A table of minimum direct gap, electron affinity and ionisation energy for films that contain aluminium

Consider the 15 films that contain aluminium in the table below, whose minimum direct gap, electron affinity and ionisation energy have been obtained from SCAN calculations run in GPAW 26.7.0. Before these calculations, the structures were relaxed with PBEsol, a different method.

| crystal | crystal structure | film | minimum direct gap (eV) | electron affinity (eV) | ionisation energy (eV) |
|---|---|---|---|---|---|
| Al2InAs3(100) | I-4m2 | 4.1 Å | 1.994 | 3.679 | 5.501 |
| AlGa2P3(100) | Imm2 | 7.7 Å | 1.793 | 4.244 | 5.789 |
| GaAlN2(11-20) | P3m1 | 9.4 Å | 2.817 | 3.281 | 6.098 |
| Al2GaAsP2(11-20) | P3m1 | 7.8 Å | 1.704 | 4.257 | 5.732 |
| AlGaB2N4(010) | Cm | 7.1 Å | 2.426 | 3.062 | 5.489 |
| Al2GaAs3(11-20) | P3m1 | 8.0 Å | 1.652 | 4.168 | 5.491 |
| AlH3(010) | Pnnm | 11.0 Å | 3.443 | 3.185 | 6.577 |
| Al3Ga2As3P2(010) | Cm | 4.0 Å | 2.364 | 3.716 | 5.857 |
| Al3As2P(010) | Cc | 17.9 Å | 1.648 | 4.455 | 5.699 |
| AlGaInAs3(100) | Imm2 | 8.2 Å | 1.403 | 4.022 | 5.209 |
| AlGaSbP(11-20) | P3m1 | 12.3 Å | 0.934 | 3.985 | 4.918 |
| AlGa2As2P(11-20) | P3m1 | 7.9 Å | 1.710 | 4.129 | 5.461 |
| AlBPN(11-20) | R3m | 9.5 Å | 1.647 | 3.892 | 5.246 |
| Al2GaAs2P(11-20) | P3m1 | 7.9 Å | 1.666 | 4.217 | 5.623 |
| AlP(110) | zinc blende | 7.7 Å | 2.077 | 4.351 | 6.078 |

There is a general tendency for the ionisation energy to be higher in crystals whose minimum direct gap is larger, even if not every pair follows it. AlGaB2N4(010) and Al2GaAsP2(11-20) go against this tendency. AlGaB2N4(010) has the larger minimum direct gap (2.426 eV against 1.704 eV), yet its ionisation energy is lower: 5.489 eV against 5.732 eV. The minimum direct gap ranges from 0.934 eV for AlGaSbP(11-20) up to 3.443 eV for AlH3(010). Averaging the minimum direct gap over the 9 crystals that contain phosphorus gives 1.727 eV, compared with 2.289 eV for the rest.